Calculated values of maximum zone-centre phonon frequency without LO shift and volume per atom for 8 crystals of four elements are given below. All runs used PBE in the unnamed code.

| crystal | max. phonon at Γ, no LO shift (cm⁻¹) | volume per atom (Å³) |
|---|---|---|
| HfTi2NbSi4 (Pmmm) | 373.00 | 15.8 |
| Sc6Cr2CN (Fm-3m) | 450.11 | 18.2 |
| CdCuSn2O6 (R3) | 557.26 | 12.6 |
| YSc2Ga3N6 (Cm) | 639.95 | 11.7 |
| Sc3AlGaN5 (Imm2) | 664.43 | 10.6 |
| La2AlFeO6 (R-3) | 679.09 | 11.8 |
| ZrHfZn2O6 (Fm-3m) | 886.41 | 13.8 |
| LiNb2HO6 (R3) | 1227.88 | 10.0 |

A larger volume per atom tended to go with a lower maximum zone-centre phonon frequency without LO shift in this table. ZrHfZn2O6 and YSc2Ga3N6 were one exception. Although ZrHfZn2O6 had the larger volume per atom (13.8 Å³, against 11.7 Å³ for YSc2Ga3N6), its maximum zone-centre phonon frequency without LO shift of 886.41 cm⁻¹ was higher than the 639.95 cm⁻¹ of YSc2Ga3N6. The volume per atom was largest for Sc6Cr2CN (18.2 Å³) and smallest for LiNb2HO6 (10.0 Å³).